## Calculated volume per atom and density of crystals of space group P31m that contain sulfur

The values in this table come from PET-MAD-S 1.6+D3(BJ) calculations in UPET 0.3.1 and cover the volume per atom and density of 8 crystals of space group P31m that contain sulfur.

```
crystal	volume per atom (Å³)	density (g/cm³)
Zn2Cd2TeSe2S	25.761	5.42
Ga2In2TeSeS2	26.752	4.96
Ga6In6TeSe9S2	26.974	5.16
Al4Te2SeS	27.261	3.61
Ga12Te9SeS2	28.232	5.22
Ga12Te9Se2S	28.495	5.28
Cs4Au6S5	31.646	6.55
Mg3Cd3Te5S	31.786	4.70
```

The density ranges from 3.61 g/cm³ for Al4Te2SeS to 6.55 g/cm³ for Cs4Au6S5. Across these crystals, knowing the volume per atom tells little about the density. To obtain the density in g/cm³, the report divides the mean atomic mass in u by the volume per atom in Å³ and multiplies the result by 1.6605. Cs4Au6S5 and Mg3Cd3Te5S have nearly the same volume per atom (31.646 Å³ and 31.786 Å³) but clearly different values of the density (6.55 g/cm³ and 4.70 g/cm³).